**Results for point defects in crystals that contain carbon, distance to the site's neighbours, density of states near the Fermi level and change in volume per atom**

The table lists the distance to the site's neighbours, density of states near the Fermi level and change in volume per atom of 9 point defects in crystals that contain carbon. All values were calculated with PBE+D3(BJ) in VASP 6.6.1.

```
crystal  crystal structure                     defect  mean distance to neighbours (Å)  DOS within 0.4 eV of the Fermi level (states/eV per atom)  change in volume (%)
YCI                   C2/m                     25% Sc                           2.4808                                                      0.262                  −3.1
As2TeC2              P-3m1  S-doped, cell of 35 atoms                           2.4000                                                      0.247                  −1.2
GePb2C               P-4m2                      25% P                           2.7003                                                      0.297                  −1.0
Nb2CS2                R-3m                   12.5% Ta                           2.3440                                                      0.285                   0.2
GeSn3C2               P3m1                      25% N                           2.2460                                                      0.253                   1.3
VBiC2                 P3m1                   12.5% Zr                           2.2159                                                      0.455                   2.9
Pb2Se2C              I-4m2  P-doped, cell of 25 atoms                           2.7149                                                      0.282                   3.0
Ta2CS2                R-3m  I-doped, cell of 35 atoms                           2.8482                                                      0.265                   3.5
LaB2C2              P4/mbm                      25% P                           1.8660                                                      0.229                  10.1
```

The distance to the site's neighbours ranges from 1.8660 Å for LaB2C2 with 25% P to 2.8482 Å for I-doped Ta2CS2. A clear link between density of states near the Fermi level and distance to the site's neighbours is not seen here.